With optB88-vdW in SIESTA, the minimum direct gaps were calculated for 14 crystals of space group R-3m. The results are listed in the table. The mean atomic mass is fixed by the formula. It is not obtained from the calculations.

<table>
<tr><th>crystal</th><th>minimum direct gap (eV)</th><th>mean atomic mass (u)</th></tr>
<tr><td>HfIN</td><td>2.120</td><td>106.5</td></tr>
<tr><td>CdCl2</td><td>3.462</td><td>61.1</td></tr>
<tr><td>HgCl2</td><td>2.293</td><td>90.5</td></tr>
<tr><td>SnS2</td><td>1.040</td><td>60.9</td></tr>
<tr><td>Ge2SeS</td><td>0.226</td><td>64.1</td></tr>
<tr><td>BaPbF6</td><td>2.285</td><td>57.3</td></tr>
<tr><td>Sc4Te5Se</td><td>0.884</td><td>89.7</td></tr>
<tr><td>Li5NCl2</td><td>2.124</td><td>15.0</td></tr>
<tr><td>LiScS2</td><td>2.375</td><td>29.0</td></tr>
<tr><td>In2S3</td><td>0.835</td><td>65.2</td></tr>
<tr><td>ZnCl2</td><td>4.342</td><td>45.4</td></tr>
<tr><td>PbI2</td><td>2.263</td><td>153.7</td></tr>
<tr><td>BaI2</td><td>3.890</td><td>130.4</td></tr>
<tr><td>HfNCl</td><td>2.501</td><td>76.0</td></tr>
</table>

- In this table, no clear relation is seen between mean atomic mass and minimum direct gap.
- If only the 4 crystals that contain sulfur are taken, the mean minimum direct gap is 1.119 eV. For the others, the mean is 2.616 eV.
- A steady fall in minimum direct gap is seen down the group: ZnCl2 4.342 eV, CdCl2 3.462 eV, HgCl2 2.293 eV. Only one element is changed.
- Of all entries, the minimum direct gap of ZnCl2 is largest (4.342 eV). That of Ge2SeS is smallest (0.226 eV).